Values of mean nearest-neighbour distance, minimum direct gap and formation energy for crystals of space group P6_3mc

We calculated mean nearest-neighbour distance, minimum direct gap and formation energy for 15 crystals of space group P6_3mc. The method was PBE and the program was VASP. The results are collected in the table below. Keep in mind that the mean atomic mass is fixed by the formula. It is not an outcome of the calculations.

<table>
<tr><th>crystal</th><th>mean nearest-neighbour distance (Å)</th><th>mean atomic mass (u)</th><th>minimum direct gap (eV)</th><th>formation energy (eV/atom)</th></tr>
<tr><td>Cd3Te2Se</td><td>2.7743</td><td>111.9</td><td>0.3</td><td>-0.50</td></tr>
<tr><td>ZnCdTe2</td><td>2.7269</td><td>108.2</td><td>0.6</td><td>-0.44</td></tr>
<tr><td>CdPbSeS</td><td>2.6938</td><td>107.7</td><td>1.2</td><td>-0.49</td></tr>
<tr><td>ScAuC</td><td>2.3398</td><td>84.6</td><td>0.3</td><td>0.09</td></tr>
<tr><td>TaGaC2</td><td>2.0326</td><td>68.7</td><td>1.1</td><td>0.26</td></tr>
<tr><td>AlGa2As3</td><td>2.4842</td><td>65.2</td><td>0.5</td><td>-0.38</td></tr>
<tr><td>CdZnS2</td><td>2.4111</td><td>60.5</td><td>1.3</td><td>-0.69</td></tr>
<tr><td>Mg2HgS3</td><td>2.4871</td><td>57.6</td><td>1.1</td><td>-0.98</td></tr>
<tr><td>AlIn2N3</td><td>2.0349</td><td>49.8</td><td>0.4</td><td>-0.30</td></tr>
<tr><td>Ga2InN3</td><td>1.9932</td><td>49.4</td><td>0.5</td><td>-0.21</td></tr>
<tr><td>Sr3GaPO7</td><td>1.8403</td><td>39.6</td><td>3.0</td><td>-2.56</td></tr>
<tr><td>NbAlC2</td><td>2.0143</td><td>36.0</td><td>1.2</td><td>0.03</td></tr>
<tr><td>AlGa2N3</td><td>1.9345</td><td>34.7</td><td>2.3</td><td>-0.77</td></tr>
<tr><td>Sc3GaN4</td><td>2.0502</td><td>32.6</td><td>1.0</td><td>-1.37</td></tr>
<tr><td>Si2GeC3</td><td>1.9061</td><td>27.5</td><td>3.2</td><td>-0.04</td></tr>
</table>

Of all the crystals here, Cd3Te2Se has the largest mean nearest-neighbour distance, with 2.7743 Å. The smallest mean nearest-neighbour distance is found for Sr3GaPO7, with 1.8403 Å. The mean atomic mass and the mean nearest-neighbour distance tend to move together. A crystal with a higher mean atomic mass usually has a larger mean nearest-neighbour distance as well. Not every pair fits. Compare Ga2InN3 (mean atomic mass 49.4 u, mean nearest-neighbour distance 1.9932 Å) with Sc3GaN4 (mean atomic mass 32.6 u, mean nearest-neighbour distance 2.0502 Å). The mean atomic mass is higher for Ga2InN3, and yet the mean nearest-neighbour distance is smaller.